For 7 sheets that contain hafnium, the electron affinity, band gap and ionisation energy given here were calculated with LDA, using GPAW with local orbitals. The calculations start from structures that had already been relaxed at the PBE+D3(BJ) level.

```
crystal           form  electron affinity (eV)  band gap (eV)  ionisation energy (eV)
ZrHfSe4   single layer                    5.40           0.23                   5.632
HfSe2         4 layers                    5.45           0.19                   5.634
ZrHfSe3S      2 layers                    5.57           0.24                   5.808
HfSeS         3 layers                    5.58           0.29                   5.868
Hf2TiS6       2 layers                    5.92           0.36                   6.281
HfS2          2 layers                    5.57           0.92                   6.491
HfO2          3 layers                    3.93           4.46                   8.387
```

For most pairs of crystals in the table, the one with the larger band gap also has the higher ionisation energy. The tendency does not hold for ZrHfSe4 and HfSe2. With a band gap of 0.23 eV, ZrHfSe4 exceeds HfSe2 (0.19 eV) in this respect, but its ionisation energy of 5.632 eV is lower than that of HfSe2, which is 5.634 eV. Of all entries, the band gap is largest for HfO2 and smallest for HfSe2, the values being 4.46 eV and 0.19 eV respectively.